We calculated the maximum atomic spin moments for 9 crystals that contain titanium with LDA in Quantum ESPRESSO 7.5. The results are given in the table. The structures used here had first been relaxed with a different method, r2SCAN. Unlike the other columns, the mean atomic mass was not calculated but taken from the chemical formula.

| crystal | structure | max. spin moment of an atom (μB) | mean atomic mass (u) |
|---|---|---|---|
| Ti2NbMoO8 | C222 | 1.105 | 34.4 |
| Hf2TiNbO8 | Cmm2 | 0.378 | 52.1 |
| Ti2TaNbO8 | Pmmm | 0.009 | 41.5 |
| TiCo | CsCl type | 0.000 | 53.4 |
| HfTiNbMoO8 | P2 | 1.256 | 45.3 |
| Ti2TaNbO8 | C222 | 0.365 | 41.5 |
| Ti3VO8 | Cm | 0.620 | 26.9 |
| HfTi2VO8 | Cm | 0.646 | 37.8 |
| HfTi4CrN6 | P3m1 | 1.889 | 42.2 |

The maximum atomic spin moment did not follow the mean atomic mass in any clear way here.